**Exercise: ionisation energy and band gap for a set of films that contain lithium**

We calculated the ionisation energy and band gap for 12 films that contain lithium with PBEsol+D3(BJ) in GPAW. The results are given in the table. The calculations started from structures that had been relaxed with PBEsol.

```
crystal,crystal structure,film,ionisation energy (eV),band gap (eV)
LiInSe2(110),I-42d,6.3 Å,5.6,1.8
LiAlO2(001),P4_12_12,9.4 Å,6.3,3.8
LiZnP(110),–,"8 Å, Li at the surface",4.0,1.3
NaLiH4N2(010),Fdd2,10.5 Å,4.0,2.3
LiGaO2(001),P4_12_12,9.6 Å,6.4,2.7
KLiZnS2(100),I-4m2,3.9 Å,4.8,2.6
Li5BrCl4(010),Immm,10.3 Å,6.1,5.2
Li2BrCl(11-20),–,"8 Å, Cl at the surface",7.2,5.3
LiMgN(101),P4_2/mmc,11.5 Å,3.2,1.3
Li2IBr(11-20),–,"8 Å, I at the surface",6.8,4.6
Li2BrF(11-20),–,"8 Å, F at the surface",6.4,4.9
LiBr(11-20),–,"8 Å, Br at the surface",7.2,5.0
```

The 5 crystals that contain bromine had a mean ionisation energy of 6.7 eV, against 4.9 eV for the rest. When the crystals were compared by ionisation energy and by band gap, a higher ionisation energy was mostly matched by a larger band gap. Comparing Li2IBr(11-20) with Li5BrCl4(010) gave a counterexample. The ionisation energy of Li2IBr(11-20), 6.8 eV, was higher than that of Li5BrCl4(010), 6.1 eV, whereas its band gap, 4.6 eV, was smaller than the 5.2 eV found for Li5BrCl4(010).